## Density and mean nearest-neighbour distance of crystals that contain cobalt

Below are 6 crystals that contain cobalt. The columns give their density and mean nearest-neighbour distance. These values come from BLYP calculations in VASP. The mean atomic mass is not a calculated result. It follows from the formula.

| crystal | structure | density (g/cm³) | mean nearest-neighbour distance (Å) | mean atomic mass (u) |
|---|---|---|---|---|
| AlCo | CsCl type | 5.977 | 2.493 | 43 |
| LaYCo6Sn4 | P6/mmm | 7.732 | 2.705 | 88 |
| ZnFeCoSi | F-43m | 6.754 | 2.552 | 52 |
| CoNi3Si4 | R3 | 6.044 | 2.399 | 43 |
| V3Co | Pm-3n | 6.772 | 2.420 | 53 |
| Al4CoNi3 | R3 | 5.585 | 2.435 | 43 |

The density ranges from 5.585 g/cm³ to 7.732 g/cm³. The low end is Al4CoNi3. The high end is LaYCo6Sn4. Crystals with a higher mean atomic mass mostly have a higher density as well. This is a tendency, not a strict rule. BLYP usually gives volumes slightly larger than measured. Its densities are therefore slightly too low.